## Table of elastic constant C11, volume per atom, elastic constant C13 and elastic constant C33 for crystals of space group R3m

Listed below are 17 crystals of space group R3m with their elastic constant C11, volume per atom, elastic constant C13 and elastic constant C33. All values were calculated with Stillinger-Weber in LAMMPS 22 Jul 2025.

| crystal | C11 (GPa) | volume per atom (Å³) | C13 (GPa) | C33 (GPa) |
|---|---|---|---|---|
| ZnCdTe2 | 83.7 | 31.019 | 30.83 | 73.91 |
| Zn4CdTeSe4 | 125.3 | 24.766 | 41.45 | 95.13 |
| Cd7SeS6 | 115.8 | 25.227 | 30.08 | 119.68 |
| Zn5Hg2SeS6 | 117.5 | 21.588 | 62.16 | 125.90 |
| Zn5Te4Se | 96.2 | 27.195 | 41.57 | 97.55 |
| ZnHgS2 | 131.5 | 22.312 | 63.92 | 130.11 |
| Cd4HgTe4Se | 73.8 | 32.596 | 28.60 | 76.83 |
| Zn4HgS5 | 111.8 | 20.800 | 63.25 | 121.96 |
| Cd7Se2S5 | 112.5 | 25.625 | 30.12 | 116.33 |
| Zn3Cd5Se7S | 111.7 | 25.353 | 33.46 | 98.85 |
| ZnCd3SeS3 | 118.0 | 24.256 | 35.59 | 124.08 |
| ZnHg6Te6Se | 69.7 | 31.899 | 32.89 | 72.99 |
| ZnCdSeS | 119.7 | 23.823 | 39.81 | 128.64 |
| Zn3Cd5SeS7 | 129.3 | 23.186 | 42.35 | 131.93 |
| Hg4Te2SeS | 70.9 | 29.916 | 35.86 | 77.35 |
| Hg5Te2Se2S | 70.9 | 29.552 | 36.07 | 78.20 |
| ZnCd4Te5 | 76.5 | 32.733 | 28.61 | 73.62 |

Of all crystals listed, Zn3Cd5SeS7 has the highest elastic constant C33, at 131.93 GPa, and ZnHg6Te6Se the lowest, at 72.99 GPa. Where the elastic constant C33 is higher, the volume per atom is mostly smaller. An exception is seen with Cd7Se2S5 and Zn4CdTeSe4: Cd7Se2S5 has the higher elastic constant C33 (116.33 GPa against 95.13 GPa), yet its volume per atom (25.625 Å³) is larger than that of Zn4CdTeSe4 (24.766 Å³). A further exception is found for ZnCdSeS and Zn4HgS5: ZnCdSeS has the higher elastic constant C33 (128.64 GPa against 121.96 GPa), yet its volume per atom is larger than that of Zn4HgS5 (23.823 Å³ against 20.800 Å³). Averaged over the 8 crystals that contain tellurium, the elastic constant C33 comes to 80.70 GPa. The other crystals give a mean of 121.94 GPa.